We calculated the Young's modulus, elastic constant C33, mean nearest-neighbour distance and Debye temperature of 17 crystals that contain bismuth with MACE-MPA-0, using MACE 0.3.16. The results are collected in the table.

```
crystal,structure,Young's modulus (GPa),C33 (GPa),mean nearest-neighbour distance (Å),elastic Debye temperature (K)
GaCu2BiO4,P-3m1,60.4,271.9,1.94,246.59
LaLuBiSb,R3m,75.1,77.8,3.14,197.21
La3BiCl4O4,I4mm,63.7,53.8,2.62,250.91
TiAlBi2O6,R3,113.6,148.1,2.03,333.79
Lu2BiSb,R-3m,82.6,86.0,3.06,197.35
Sr4Bi2O,I4/mmm,63.7,76.7,2.90,218.76
ScTi2BiO6,R3,117.5,188.1,2.06,386.48
NiAuSnBi,P3m1,76.3,130.4,2.69,191.23
SrCa2BiP,P4/mmm,21.4,61.6,2.93,143.63
AlGa5BiAs5,P3m1,66.4,114.0,2.50,249.06
KBiO2,R-3m,87.7,106.8,2.55,292.01
AlGaBi2,P3m1,45.2,75.9,2.77,168.52
K5Sr2Bi3,I4/mmm,20.4,16.9,3.62,137.96
CoBiSO2,P4mm,69.0,95.9,2.13,257.50
MnFeBi2O6,R-3,119.6,164.8,2.06,336.76
BaSrBiSb5,P4/mmm,26.8,52.6,3.49,125.75
LuYBiP,R3m,83.8,93.0,2.88,225.12
```

If one sorts the crystals by elastic constant C33, the mean nearest-neighbour distance mostly moves the other way: a higher elastic constant C33 tends to come with a smaller mean nearest-neighbour distance. Compare Lu2BiSb with La3BiCl4O4. The elastic constant C33 of Lu2BiSb is higher (86.0 GPa against 53.8 GPa), while its mean nearest-neighbour distance is larger (3.06 Å against 2.62 Å), contrary to the tendency. No crystal in the table exceeds the elastic constant C33 of GaCu2BiO4, which is 271.9 GPa, and none falls below that of K5Sr2Bi3, which is 16.9 GPa.